Band gap and volume per atom of crystals that contain cadmium

We ran PBE+D3 calculations in SIESTA for 15 crystals that contain cadmium. The table shows the resulting band gap and volume per atom.

| crystal | structure | band gap (eV) | volume per atom (Å³) |
|---|---|---|---|
| Cd2SiO4 | Pbam | 1.0 | 11.07 |
| CaCd2As2 | P-3m1 | 0.4 | 23.66 |
| MgCd2Te3 | I-4m2 | 1.4 | 34.00 |
| CdCO3 | R-3c | 2.8 | 11.79 |
| Cd2TeSe | C2 | 0.6 | 31.74 |
| CdBiClO2 | P2_1/m | 2.8 | 19.70 |
| Cd2TeSe | P-4m2 | 0.6 | 31.77 |
| CsCdF3 | cubic perovskite | 3.3 | 18.67 |
| CdP2 | I4_122 | 0.6 | 22.39 |
| CdHgTeS | R3m | 0.0 | 30.59 |
| MgCd3Te4 | P3m1 | 1.2 | 34.15 |
| CdPO3 | R3 | 1.3 | 15.92 |
| MgZn2CdO4 | P4/mmm | 0.2 | 10.85 |
| ZnCdSe2 | P-4m2 | 1.0 | 25.34 |
| HgCdSe2 | P-4m2 | 0.0 | 28.53 |

Knowing the volume per atom of a crystal here does not tell much about its band gap. The volume per atom is largest for MgCd3Te4, with 34.15 Å³, and smallest for MgZn2CdO4, with 10.85 Å³.

With PBE+D3, band gaps usually come out smaller than measured. Whether every crystal here can be made is not clear from these calculations. Some are hypothetical.